The following table gathers the surface energy and mean nearest-neighbour distance of 20 films with (11-20) faces that contain nickel. All values come from calculations with PET-OMat-S, carried out in UPET.

| crystal | crystal structure | film | surface energy (J/m²) | mean nearest-neighbour distance (Å) |
|---|---|---|---|---|
| NiPtRu2(11-20) | P3m1 | 8.1 Å | 2.584 | 2.5322 |
| CoNi(11-20) | R-3m | 6.1 Å | 2.447 | 2.3807 |
| CoNiCu(11-20) | P3m1 | 6.2 Å | 2.185 | 2.3965 |
| MgNiO2(11-20) | R-3m | 7.4 Å | 2.094 | 2.0499 |
| Ni2Cu5(11-20) | R-3m | 3.8 Å | 1.958 | 2.4205 |
| Hf2NiPtSn2(11-20) | R3m | 6.6 Å | 1.712 | 2.6166 |
| AlNi(11-20) | R-3m | 8.1 Å | 1.622 | 2.4495 |
| ZnBe6Ni(11-20) | R-3m | 5.5 Å | 1.537 | 2.2148 |
| TiNiSi4(11-20) | R-3m | 5.5 Å | 1.445 | 2.3523 |
| NiPdGe(11-20) | P3m1 | 4.1 Å | 1.112 | 2.4502 |
| BaNiO3(11-20) | P6_3mc | 11.2 Å | 0.860 | 2.0425 |
| Mg2ZnNiSn2(11-20) | R3m | 6.5 Å | 0.802 | 2.6170 |
| InNi3Bi(11-20) | P-6m2 | 6.4 Å | 0.800 | 2.5474 |
| ZnNiSn2(11-20) | P-3m1 | 6.2 Å | 0.779 | 2.5589 |
| NiSb(11-20) | NiAs type | 3.9 Å | 0.747 | 2.5036 |
| InNiAuSn(11-20) | P3m1 | 4.1 Å | 0.737 | 2.5648 |
| NiTe2(11-20) | CdI2 type | 9.6 Å | 0.559 | 2.5038 |
| NiPdTeSe(11-20) | P3m1 | 4.0 Å | 0.294 | 2.4393 |
| Ni2AsI(11-20) | P-6m2 | 7.5 Å | 0.276 | 2.4081 |
| Ni2SeS(11-20) | P-6m2 | 3.6 Å | 0.141 | 2.2660 |

In the table, Mg2ZnNiSn2(11-20) has the largest mean nearest-neighbour distance and BaNiO3(11-20) the smallest, with values of 2.6170 Å and 2.0425 Å respectively. Setting the mean nearest-neighbour distance beside the surface energy, we see no recognizable trend in the values of this table. With 2.5322 Å and 2.5474 Å, NiPtRu2(11-20) and InNi3Bi(11-20) hardly differ in mean nearest-neighbour distance, and yet the surface energy of NiPtRu2(11-20), 2.584 J/m², is clearly distinct from that of InNi3Bi(11-20), 0.800 J/m².